# Table of mean nearest-neighbour distance and band gap: crystals that contain sulfur

Calculated values of mean nearest-neighbour distance and band gap follow for 9 crystals that contain sulfur. Method: revPBE+D3(BJ). Program: CP2K.

| crystal | mean nearest-neighbour distance (Å) | band gap (eV) |
|---|---|---|
| Bi2Te2S (R3m) | 2.962 | 0.5 |
| MgS2 (R-3m) | 2.243 | 1.0 |
| Hg4Te2SeS (Pm) | 2.647 | 0.0 |
| Rb2S (antifluorite) | 3.374 | 2.2 |
| InPbS2 (P4/mmm) | 2.881 | 0.0 |
| Hg2SeS (P-4m2) | 2.593 | 0.0 |
| LiS3N (R-3c) | 1.842 | 0.0 |
| MgHgS2 (P4/mmm) | 2.671 | 0.0 |
| GaS (P6_3/mmc) | 2.335 | 1.4 |

There is no clear relation between the band gap and the mean nearest-neighbour distance in this table. At the top of the range in mean nearest-neighbour distance stands Rb2S, with 3.374 Å. At the bottom stands LiS3N, with 1.842 Å.